This table gives the minimum direct gaps of 9 crystals with the cubic perovskite structure that contain oxygen. The figures were calculated, using HSE06 within PySCF 2.15.1. Structural relaxation was carried out earlier with PBE and not repeated for these calculations. The column of mean atomic masses needs no calculation, since it comes straight from the formula.

```
crystal  minimum direct gap (eV)  mean atomic mass (u)
BaTiO3                       3.1                    47
BaSnO3                       1.9                    61
CaHfO3                       5.8                    53
PbTiO3                       2.7                    61
SnPbO3                       3.2                    75
BaZrO3                       4.8                    55
SrZrO3                       5.2                    45
SrHfO3                       5.8                    63
SrTiO3                       3.6                    37
```

In this table there is no clear relation between the minimum direct gap and the mean atomic mass.